Defect formation energy and gap between filled and empty levels of point defects in crystals that contain oxygen

The table below lists the defect formation energy and gap between filled and empty levels of 15 point defects in crystals that contain oxygen, all calculated with PBEsol in VASP 6.6.1.

| crystal | crystal structure | defect | defect formation energy (eV) | gap between filled and empty levels (eV) |
|---|---|---|---|---|
| ZrHf2TiO8 | I-42m | Hf vacancy, cell of 23 atoms | 15.4 | 3.074 |
| ZrHfGe2O8 | I-4 | H interstitial, cell of 25 atoms | 2.4 | 0.000 |
| Al2CO | P-6m2 | Al vacancy (next to 3 C and 2 O), cell of 31 atoms | 5.9 | 0.000 |
| Na4SnO3 | Cc | O vacancy (site 2 of 3), cell of 31 atoms | 4.3 | 0.484 |
| SiGe3O8 | P2 | Si-on-Ge antisite (site 3 of 3), cell of 24 atoms | -3.0 | 2.586 |
| MgZn3O4 | Pmm2 | O vacancy (next to 1 Mg and 3 Zn), −1% biaxial strain in the (001) plane, cell of 31 atoms | 4.2 | 2.024 |
| NaHO | Pbcm | O vacancy, cell of 23 atoms | 3.8 | 3.821 |
| KClO3 | P2_1/m | K vacancy, cell of 39 atoms | 5.5 | 0.000 |
| CaHf2PbO6 | Imm2 | Ca-on-Pb antisite, cell of 40 atoms | -4.1 | 3.467 |
| MgAl4CdO8 | F-43m | Mg-on-Al antisite, cell of 28 atoms | 3.2 | 0.000 |
| ZrO2 | I4_1/amd | O vacancy, cell of 29 atoms | 1.2 | 0.721 |
| HfSiSn2O8 | Cmm2 | O vacancy (site 1 of 4), cell of 23 atoms | 4.3 | 1.567 |
| In2Ag3BiO6 | C2/m | Bi interstitial, cell of 37 atoms | 2.2 | 0.000 |
| MgZn4O5 | R-3m | O vacancy (site 1 of 3), cell of 39 atoms | 5.2 | 0.248 |
| Ba2ZrHfO6 | P4/mmm | F interstitial, cell of 31 atoms | -0.2 | 0.152 |

The Ca-on-Pb antisite in CaHf2PbO6 has the lowest defect formation energy in the set, -4.1 eV, while that of the Hf vacancy in ZrHf2TiO8 is the highest, at 15.4 eV. There is no obvious trend linking defect formation energy to gap between filled and empty levels among these crystals.

Each defect is neutral, and any atom added or removed is taken from or given to the pure element.